Here we give the band gap and effective hole mass of 6 crystals that contain sulfur. The values come from r2SCAN+D4 calculations in the unnamed code. The crystal structures were relaxed beforehand with PBE+D3(BJ). The mean atomic mass needs no calculation. The formula fixes it.

```
crystal     structure  mean atomic mass (u)  band gap (eV)  hole mass (mₑ)
AsPS3          P2_1/c                    40           1.87            1.15
Al6Se5S            Cm                    49           1.49            0.49
Ga6Se5S            Cm                    70           1.41            0.30
GaTlSeS         P-6m2                    96           0.44            0.33
Bi4Te3S3         C2/m                   131           0.41            0.11
Sb4Te2SeS3         Pm                    92           0.35            0.15
```

Of all crystals here, AsPS3 has the largest band gap. Its value is 1.87 eV. The smallest band gap belongs to Sb4Te2SeS3, with 0.35 eV. The effective hole mass and the band gap tend to rise together. A larger effective hole mass usually comes with a larger band gap. Among the departures from this tendency is GaTlSeS. Its effective hole mass of 0.33 mₑ exceeds the 0.30 mₑ of Ga6Se5S, whereas its band gap (0.44 eV) is smaller than the 1.41 eV found for Ga6Se5S.